**Computed mean nearest-neighbour distance and density for a set of crystals that contain arsenic**

The following table gives the mean nearest-neighbour distance and density of 12 crystals that contain arsenic, as calculated in MACE with MACE-MPA-0+D3(BJ).

| crystal | structure | mean nearest-neighbour distance (Å) | density (g/cm³) |
|---|---|---|---|
| ZnSnAs2 | I-42d | 2.501 | 5.48 |
| GaIn5As2P4 | P1 | 2.494 | 4.94 |
| SbAsO3 | P2_1/c | 1.854 | 4.94 |
| Al2GaIn2As5 | Cm | 2.484 | 4.85 |
| In6AsP5 | Cm | 2.566 | 4.83 |
| AlInAs2 | P-4m2 | 2.512 | 4.75 |
| AlGa2As3 | P-4m2 | 2.453 | 4.74 |
| AlGa2In3As3P3 | P31m | 2.479 | 4.72 |
| Ga2AsP | Cm | 2.386 | 4.71 |
| Nb2SbAsO8 | Pm | 1.898 | 4.55 |
| InB3AsN3 | Pmm2 | 1.552 | 2.83 |
| Mg3AsP | P-42m | 2.589 | 2.70 |

There is no clear connection between the mean nearest-neighbour distance and the density of these crystals. Two crystals with nearly equal mean nearest-neighbour distance are In6AsP5 (2.566 Å) and Mg3AsP (2.589 Å). Their density still differs clearly: 4.83 g/cm³ for In6AsP5, 2.70 g/cm³ for Mg3AsP.